Crystals that contain silver: shear modulus, volume per atom and density

For 10 crystals that contain silver we have calculated the shear modulus, volume per atom and density with MACE-MPA-0, using MACE, and the results are collected in the following table.

| crystal | structure | shear modulus (GPa) | volume per atom (Å³) | density (g/cm³) |
|---|---|---|---|---|
| Rb3K3Ag2O2 | P4mm | 10.3 | 32.86 | 3.140 |
| Mg12In2CdAg | I4/mmm | 16.1 | 21.95 | 3.507 |
| Y2AgO4 | I4/mmm | 42.7 | 13.68 | 6.064 |
| LiCuAg6O4 | I222 | 19.3 | 14.74 | 7.336 |
| InAg5SbO6 | P312 | 28.0 | 14.67 | 7.592 |
| Mg2ZnCdAgAu | P3m1 | 13.8 | 18.82 | 7.811 |
| InNi2Ag | P-6m2 | 31.0 | 16.66 | 8.475 |
| InCuAg | I4mm | 15.9 | 17.41 | 9.099 |
| Ag3Au | Cu3Au type | 27.2 | 17.96 | 12.030 |
| AgW4 | I4/mmm | 79.7 | 16.36 | 17.116 |

The highest shear modulus in the table belongs to AgW4 (79.7 GPa), the lowest to Rb3K3Ag2O2 (10.3 GPa). As a broad tendency, the crystals with the larger volume per atom are those with the lower shear modulus, but the tendency admits exceptions.

The tendency does not hold for InNi2Ag and LiCuAg6O4. Here the crystal with the larger volume per atom, InNi2Ag (16.66 Å³ against 14.74 Å³), has the higher shear modulus: 31.0 GPa against 19.3 GPa. A similar volume per atom does not mean a similar shear modulus, as InNi2Ag and AgW4 show. Their volume per atom is 16.66 Å³ and 16.36 Å³, their shear modulus 31.0 GPa and 79.7 GPa.

It should be kept in mind that such calculations say nothing about whether each of these crystals can actually be made. Some of them exist only on paper.